Below, 11 films with (010) faces are listed together with their mean nearest-neighbour distance and surface energy. All values were obtained from calculations with PET-OMAD-S in UPET.

| crystal | crystal structure | film | mean nearest-neighbour distance (Å) | surface energy (J/m²) |
|---|---|---|---|---|
| SiGeO4(010) | Pc | 5.1 Å | 1.652 | 0.679 |
| HfWO4(010) | Cmmm | 10.5 Å | 1.984 | 1.121 |
| ScAlN2(010) | C2/m | 4.5 Å | 1.990 | 3.064 |
| WP2(010) | Cmc2_1 | 11.2 Å | 2.274 | 1.444 |
| PtIrSi2(010) | P2_1/m | 3.5 Å | 2.362 | 1.585 |
| Ta2AsP(010) | Imm2 | 6.8 Å | 2.505 | 2.616 |
| ZrSi(010) | Pnma | 5.7 Å | 2.543 | 1.967 |
| ReSb4(010) | P-1 | 12.9 Å | 2.621 | 0.607 |
| TiSi(010) | Cmmm | 12.4 Å | 2.621 | 1.268 |
| Na2S(010) | Pnma | 4.3 Å | 2.628 | 0.352 |
| WMo(010) | Cmmm | 6.7 Å | 2.665 | 3.303 |

Values of mean nearest-neighbour distance extend from 1.652 Å, calculated for SiGeO4(010), up to 2.665 Å, calculated for WMo(010). Within this set, the mean nearest-neighbour distance gives no clear indication of the surface energy. HfWO4(010) and ScAlN2(010) have nearly the same mean nearest-neighbour distance (1.984 Å and 1.990 Å), but clearly different values of surface energy (1.121 J/m² and 3.064 J/m²).